## Computed maximum gap near the Fermi level, maximum shift of a host atom, outward shift of the neighbours and maximum atomic spin moment for point defects in crystals that contain hafnium

All maximum gap near the Fermi level, maximum shift of a host atom, outward shift of the neighbours and maximum atomic spin moment values for the 10 point defects in crystals that contain hafnium below were calculated in the unnamed code at the PBEsol level.

```
crystal,crystal structure,defect,max. gap near the Fermi level (eV),max. shift of a host atom (Å),mean outward shift of neighbours (Å),max. spin moment of an atom (μB)
HfSnO4,Cm,"Sn vacancy (site 2 of 2), cell of 35 atoms",1.582,0.74,0.1,0.9
Cs4ZrHfI12,R-3m,"I vacancy (next to 1 Hf), cell of 35 atoms",1.692,0.44,0.4,0.2
HfTiO4,P2_1,"Ti vacancy, cell of 23 atoms",2.455,0.35,0.2,0.9
ZrHf2TiO8,P-42m,"Hf vacancy, cell of 47 atoms",3.099,0.34,0.2,0.3
HfTi2VO8,Pm,"O vacancy (site 4 of 8), cell of 23 atoms",1.413,0.28,0.2,1.1
HfVO4,P2_1,"O vacancy (site 1 of 4), cell of 23 atoms",1.587,0.26,0.1,1.2
Mg2HfSiO6,R3,"Mg-on-Si antisite, cell of 40 atoms",4.888,0.25,0.2,0.1
ZrHf3O8,Pmm2,"Hf vacancy (site 1 of 2), cell of 23 atoms",3.685,0.18,0.1,0.6
Ba3ZrHf2O9,P4/mmm,"Ba vacancy (site 1 of 2), cell of 29 atoms",3.253,0.11,0.1,0.1
ZrHfSi2O8,I-4m2,"Si vacancy (site 2 of 2), cell of 47 atoms",4.044,0.09,0.1,0.8
```

There is a general tendency for the maximum gap near the Fermi level to be smaller in crystals whose maximum atomic spin moment is larger. The tendency does not hold for every pair. The Si vacancy in ZrHfSi2O8 has the larger maximum atomic spin moment (0.8 μB against 0.2 μB for the I vacancy in Cs4ZrHfI12), yet its maximum gap near the Fermi level of 4.044 eV is larger than that of the I vacancy in Cs4ZrHfI12, at 1.692 eV. Among the 5 crystals that contain zirconium, the maximum atomic spin moment averages 0.4 μB, whereas the others give a mean of 0.8 μB.